Table of density and band gap, crystals that contain fluorine

For 8 crystals that contain fluorine, the density and band gap were calculated in SIESTA with revPBE+D3. The results are tabulated here.

| crystal | density (g/cm³) | band gap (eV) |
|---|---|---|
| BiF3 (P6_3/mmc) | 8.16 | 5.016 |
| ZnF2 (Pbcn) | 4.93 | 4.245 |
| BiF3 (Fm-3m) | 9.01 | 3.783 |
| CsCdF3 (cubic perovskite) | 5.15 | 3.395 |
| CsRbCd2F6 (Fm-3m) | 4.84 | 3.378 |
| RbCdF3 (cubic perovskite) | 4.55 | 3.354 |
| Cd3Br2Cl2F2 (Fmmm) | 3.75 | 2.159 |
| HgF2 (fluorite) | 9.23 | 1.412 |

HgF2 has the highest density in the table (9.23 g/cm³), and Cd3Br2Cl2F2 has the lowest density (3.75 g/cm³). No trend links the band gap to the density among the listed crystals. With revPBE+D3, calculated band gaps tend to come out smaller than in experiment.